Below are the density and volume per atom of 9 crystals of space group Fmmm. The calculations used r2SCAN as implemented in VASP. Unlike the other columns, the mean atomic mass is fixed by the formula alone.

```
crystal     mean atomic mass (u)  density (g/cm³)  volume per atom (Å³)
TeSe3                         91              6.0                 25.23
GaAuTeS                      107              7.8                 22.58
NbW2                         154             15.5                 16.43
Cs2Pd2PtS4                    89              5.4                 27.16
Al2TeS                        53              3.4                 25.73
FeNiB                         42              7.8                  8.87
Re2W                         185             20.3                 15.20
In2TeS                        97              5.4                 30.18
Ga2TeS                        75              4.9                 25.53
```

Crystals with a higher density mostly have a smaller volume per atom. The tendency does not hold for In2TeS and Al2TeS. Although In2TeS has a higher density (5.4 g/cm³ against 3.4 g/cm³), its volume per atom of 30.18 Å³ is larger than the 25.73 Å³ of Al2TeS. The higher density of In2TeS compared with Al2TeS comes from its heavier atoms. The mean atomic mass is 97 u for In2TeS and 53 u for Al2TeS, and this outweighs the larger volume per atom of In2TeS. In2TeS has the largest volume per atom in the table, 30.18 Å³, and FeNiB has the smallest volume per atom, 8.87 Å³. The 5 crystals that contain sulfur have a mean volume per atom of 26.24 Å³, the others a mean of 16.43 Å³. Replacing one element down its group does not move the volume per atom consistently: Al2TeS 25.73 Å³, Ga2TeS 25.53 Å³, In2TeS 30.18 Å³.